Calculations with PBE in VASP 6.6.1 gave density of states near the Fermi level, change in volume per atom and distance to the site's neighbours for 15 point defects in crystals that contain hafnium. The results are listed below.

```json
[
  {"crystal": "HfTi2CN2", "crystal structure": "P3m1", "defect": "25% P", "DOS within 0.4 eV of the Fermi level (states/eV per atom)": 0.3, "change in volume (%)": 8.824, "mean distance to neighbours (Å)": 2.5827},
  {"crystal": "Hf2CN", "crystal structure": "P4/mmm", "defect": "25% S", "DOS within 0.4 eV of the Fermi level (states/eV per atom)": 0.3, "change in volume (%)": 5.621, "mean distance to neighbours (Å)": 2.4616},
  {"crystal": "ZrHf3Nb2N6", "crystal structure": "P3m1", "defect": "P-doped, cell of 36 atoms", "DOS within 0.4 eV of the Fermi level (states/eV per atom)": 0.4, "change in volume (%)": 2.963, "mean distance to neighbours (Å)": 2.4469},
  {"crystal": "Hf3Ti2N5", "crystal structure": "Immm", "defect": "20% C", "DOS within 0.4 eV of the Fermi level (states/eV per atom)": 0.3, "change in volume (%)": 1.327, "mean distance to neighbours (Å)": 2.1949},
  {"crystal": "HfNb3C4", "crystal structure": "R-3m", "defect": "Y-doped, cell of 32 atoms", "DOS within 0.4 eV of the Fermi level (states/eV per atom)": 0.3, "change in volume (%)": 1.318, "mean distance to neighbours (Å)": 2.3771},
  {"crystal": "HfTiSi4", "crystal structure": "Amm2", "defect": "12.5% Al", "DOS within 0.4 eV of the Fermi level (states/eV per atom)": 0.3, "change in volume (%)": 1.006, "mean distance to neighbours (Å)": 2.6904},
  {"crystal": "HfNi2Si2", "crystal structure": "I4/mmm", "defect": "10% Ga, −1.6% biaxial strain in the (001) plane", "DOS within 0.4 eV of the Fermi level (states/eV per atom)": 0.6, "change in volume (%)": 0.688, "mean distance to neighbours (Å)": 2.3457},
  {"crystal": "HfTi2N3", "crystal structure": "P-3m1", "defect": "4.17% O", "DOS within 0.4 eV of the Fermi level (states/eV per atom)": 0.4, "change in volume (%)": 0.138, "mean distance to neighbours (Å)": 2.2715},
  {"crystal": "Hf2TiNbN4", "crystal structure": "Pmn2_1", "defect": "25% Na", "DOS within 0.4 eV of the Fermi level (states/eV per atom)": 0.3, "change in volume (%)": -0.002, "mean distance to neighbours (Å)": 2.3180},
  {"crystal": "HfTaPd2Si4", "crystal structure": "Pm", "defect": "12.5% Pt, −1% biaxial strain in the (100) plane", "DOS within 0.4 eV of the Fermi level (states/eV per atom)": 0.4, "change in volume (%)": -0.059, "mean distance to neighbours (Å)": 2.6015},
  {"crystal": "HfOs", "crystal structure": "R-3m", "defect": "Nb-doped, +2% biaxial strain in the (111) plane, cell of 32 atoms", "DOS within 0.4 eV of the Fermi level (states/eV per atom)": 0.2, "change in volume (%)": -0.260, "mean distance to neighbours (Å)": 2.8090},
  {"crystal": "Hf2TaNbN4", "crystal structure": "P3m1", "defect": "W-doped, cell of 32 atoms", "DOS within 0.4 eV of the Fermi level (states/eV per atom)": 0.3, "change in volume (%)": -0.362, "mean distance to neighbours (Å)": 2.2016},
  {"crystal": "ZrHf5N6", "crystal structure": "P-6m2", "defect": "6.67% W", "DOS within 0.4 eV of the Fermi level (states/eV per atom)": 0.3, "change in volume (%)": -0.906, "mean distance to neighbours (Å)": 2.2312},
  {"crystal": "Hf2Al4C5", "crystal structure": "R-3m", "defect": "Mo-doped, cell of 33 atoms", "DOS within 0.4 eV of the Fermi level (states/eV per atom)": 0.2, "change in volume (%)": -1.226, "mean distance to neighbours (Å)": 2.3114},
  {"crystal": "Cs2BaHfS4", "crystal structure": "P-3m1", "defect": "K-doped, cell of 32 atoms", "DOS within 0.4 eV of the Fermi level (states/eV per atom)": 0.8, "change in volume (%)": -1.300, "mean distance to neighbours (Å)": 3.1421}
]
```

No clear link between the density of states near the Fermi level and the distance to the site's neighbours appears here. The distance to the site's neighbours is largest for K-doped Cs2BaHfS4 (3.1421 Å) and smallest for Hf3Ti2N5 with 20% C (2.1949 Å).